### Table of elastic constant C11, Young's modulus and band gap for crystals that contain sodium

The 20 crystals that contain sodium in the table below were calculated with PBE in GPAW, and for each we give the elastic constant C11, Young's modulus and band gap. The band gaps reported here come from PBE, which usually places them lower than measurements do.

| crystal | C11 (GPa) | Young's modulus (GPa) | band gap (eV) |
|---|---|---|---|
| NaNbO3 (P4/mbm) | 214.21 | 245.56 | 1.7 |
| NaNbS2 (P6_3/mmc) | 162.54 | 121.91 | 0.6 |
| NaYZnN2 (I4mm) | 154.64 | 112.09 | 0.9 |
| NaNbSe2 (P6_3/mmc) | 127.99 | 97.96 | 0.5 |
| NaYS2 (R-3m) | 104.85 | 72.47 | 2.3 |
| NaZnH3 (cubic perovskite) | 77.02 | 69.56 | 0.0 |
| Na2PtC2 (P-3m1) | 46.83 | 61.40 | 0.3 |
| NaYBi (I4/mmm) | 73.80 | 61.32 | 0.0 |
| NaInF4 (R-3m) | 98.13 | 57.12 | 4.0 |
| Na3P (P6_3/mmc) | 48.09 | 36.04 | 0.4 |
| NaLiS (half-Heusler) | 64.87 | 34.09 | 3.1 |
| Na2Li2SeS (R3m) | 44.48 | 30.71 | 2.6 |
| Na3Sb (P6_3/mmc) | 40.96 | 29.99 | 0.4 |
| NaSnSb (P6_3mc) | 46.62 | 29.65 | 0.0 |
| Na6CdCl8 (Fm-3m) | 38.48 | 29.62 | 4.1 |
| NaBr (rock salt) | 37.87 | 28.11 | 4.1 |
| NaCd3 (Fm-3m) | 32.22 | 23.40 | 0.0 |
| Cs2NaLaCl6 (Fm-3m) | 31.70 | 21.33 | 4.7 |
| Na3AsSe4 (P-42_1c) | 33.25 | 19.39 | 0.5 |
| Na2Te (P6_3/mmc) | 35.14 | 15.55 | 1.0 |

The Young's modulus and the elastic constant C11 largely go together in this set: a higher Young's modulus usually comes with a higher elastic constant C11. Na2PtC2 and NaInF4 run against this pattern. Na2PtC2 has the higher Young's modulus (61.40 GPa vs. 57.12 GPa), and still its elastic constant C11, 46.83 GPa, is lower than the 98.13 GPa found for NaInF4. A second exception is NaCd3, which has a higher Young's modulus than Na2Te (23.40 GPa against 15.55 GPa), yet its elastic constant C11 is lower than that of Na2Te (32.22 GPa against 35.14 GPa). Averaged over the 3 crystals that contain niobium, the elastic constant C11 is 168.25 GPa. For the remaining crystals it is 59.35 GPa. The elastic constant C11 ranges from 31.70 GPa for Cs2NaLaCl6 to 214.21 GPa for NaNbO3.